The following table gives the calculated net spin moments per atom of 10 crystals of 5 elements. The calculations were carried out with HSEsol in the unnamed code. Relaxation of the crystal structures had been carried out with PBEsol before the present calculations were made. No calculation enters the mean atomic mass, which is fixed by the formula of each crystal.

| crystal | structure | mean atomic mass (u) | net moment per atom (μB) |
|---|---|---|---|
| LiVP3HO10 | C2 | 19.5 | 0.12 |
| Sr3ZrTiRuO9 | P3m1 | 43.1 | 0.13 |
| Sr2MnGaO5F | Pmmm | 39.9 | 0.30 |
| Sr2MnAlO5F | Pmmm | 35.6 | 0.30 |
| Sr2ScMnO5F | Pmmm | 37.4 | 0.31 |
| Sr2MnInO5F | Pmmm | 44.4 | 0.31 |
| Li2V2MnFeO8 | C2/m | 25.3 | 0.64 |
| KEuHfNbO6 | P4/nmm | 55.8 | 0.70 |
| KEuHfNbO6 | F-43m | 55.8 | 0.70 |
| Sr2Fe2Se2OF2 | I4/mmm | 55.4 | 0.89 |

The largest net spin moment per atom in the table is found for Sr2Fe2Se2OF2 (0.89 μB), and the smallest net spin moment per atom for LiVP3HO10 (0.12 μB). The net spin moment per atom tends to be larger where the mean atomic mass is higher. An exception is provided by Sr3ZrTiRuO9 and Li2V2MnFeO8. The mean atomic mass is higher for Sr3ZrTiRuO9, at 43.1 u compared with 25.3 u, yet the net spin moment per atom of Sr3ZrTiRuO9 is smaller, at 0.13 μB compared with 0.64 μB. Not all of the crystals considered here are necessarily accessible in practice. Calculations of this kind do not decide that question, and some of the crystals exist only on paper.